Calculated band gap, volume per atom and formation energy for crystals that contain boron

This table gives computed band gap, volume per atom and formation energy for 14 crystals that contain boron. The calculations used PBE+D3 as implemented in VASP.

| crystal | band gap (eV) | volume per atom (Å³) | formation energy (eV/atom) |
|---|---|---|---|
| BP (rock salt) | 0.0 | 9.87 | 0.58 |
| B2PN (Cm) | 0.0 | 9.67 | -0.40 |
| B2PN (P-6m2) | 0.0 | 12.61 | 0.13 |
| InBP2 (P3m1) | 0.0 | 18.00 | 0.13 |
| AlB3As4 (P-6m2) | 0.0 | 20.67 | 0.65 |
| BP (NiAs type) | 0.0 | 10.08 | 0.71 |
| AlB3P4 (P-6m2) | 0.2 | 18.64 | 0.39 |
| GaBP2 (P3m1) | 0.3 | 15.74 | -0.17 |
| AlBP2 (P3m1) | 0.4 | 15.87 | -0.24 |
| BP (wurtzite) | 1.0 | 11.57 | -0.45 |
| BP (zinc blende) | 1.2 | 11.57 | -0.46 |
| AlB3N4 (P-6m2) | 2.6 | 11.09 | -0.62 |
| KBe2BO3F2 (R-3c) | 6.2 | 12.05 | -2.89 |
| KBe2BO3F2 (R32) | 6.2 | 12.05 | -2.89 |

We separate the 10 crystals that contain phosphorus from the rest. Their mean formation energy is 0.02 eV/atom, against -1.44 eV/atom for the others. In most cases, the crystals with a larger band gap have a lower formation energy. The trend does not hold for AlB3P4 and B2PN (Cm). AlB3P4 has a band gap of 0.2 eV, which is larger than the 0.0 eV of B2PN (Cm). Its formation energy of 0.39 eV/atom is still higher than the -0.40 eV/atom of B2PN (Cm).